PBEsol calculations in CP2K 2026.2 give the Fermi velocity, lattice parameter c and mean nearest-neighbour distance of the 7 crystals of the CdI2 type listed here.

```
crystal  mean Fermi velocity (×10⁵ m/s)   c (Å)  mean nearest-neighbour distance (Å)
PdTe2                             6.651  5.1892                                2.729
Hg2H                             11.161  4.4819                                2.418
PtTe2                             5.602  5.2497                                2.727
Ta2C                              4.580  4.9291                                2.178
AuPt2                             4.177  6.9378                                2.785
WMo2                              7.707  2.7179                                2.717
PdPt2                             3.596  6.7949                                2.758
```

Hg2H has the highest Fermi velocity, 11.161 ×10⁵ m/s, and PdPt2 the lowest, 3.596 ×10⁵ m/s. The Fermi velocity mostly falls as the lattice parameter c rises: a larger lattice parameter c tends to mean a lower Fermi velocity. Exceptions exist. For PdTe2, the lattice parameter c is 5.1892 Å and the Fermi velocity 6.651 ×10⁵ m/s, for Ta2C they are 4.9291 Å and 4.580 ×10⁵ m/s, so the lattice parameter c of PdTe2 is larger while its Fermi velocity is higher.